For 13 sheets that contain molybdenum, the table reports layer spacing, energy above the bulk and mean nearest-neighbour distance as obtained from calculations with PET-OMAD-S+D3(BJ). These calculations were carried out in UPET 0.3.1.

\begin{tabular}{lrrrr}
\hline
crystal & form & layer spacing (Å) & energy above the bulk (J/m²) & mean nearest-neighbour distance (Å) \\
\hline
ZrMoTeO8 & 2 layers & 6.238 & 0.514 & 1.828 \\
WMoO4 & 2 layers & 5.054 & 0.611 & 2.013 \\
Mo2SeS3 & 2 layers & 5.932 & 0.882 & 2.400 \\
WMo2Se4S2 & 2 layers & 6.091 & 0.895 & 2.448 \\
MoSe2 & 2 layers & 6.213 & 0.905 & 2.502 \\
Mo3SeS5 & 2 layers & 5.878 & 0.909 & 2.392 \\
Mo5Te3Se7 & 2 layers & 6.396 & 0.914 & 2.541 \\
W2Mo2SeS7 & 2 layers & 5.901 & 0.925 & 2.393 \\
MoS2 & 4 layers & 5.789 & 0.930 & 2.380 \\
WMoS4 & 2 layers & 5.879 & 0.936 & 2.383 \\
Mo2TeS3 & 2 layers & 6.207 & 0.941 & 2.432 \\
MoSeS & 4 layers & 6.006 & 0.947 & 2.422 \\
MoTeSe & 4 layers & 6.407 & 1.040 & 2.572 \\
\hline
\end{tabular}

Crystals with a larger mean nearest-neighbour distance tend to have a larger layer spacing. One exception concerns Mo2SeS3 and ZrMoTeO8. Of the two, Mo2SeS3 has the larger mean nearest-neighbour distance, at 2.400 Å compared with 1.828 Å. Its layer spacing of 5.932 Å is nevertheless smaller than the 6.238 Å found for ZrMoTeO8. The mean nearest-neighbour distance ranges from 1.828 Å for ZrMoTeO8 to 2.572 Å for MoTeSe.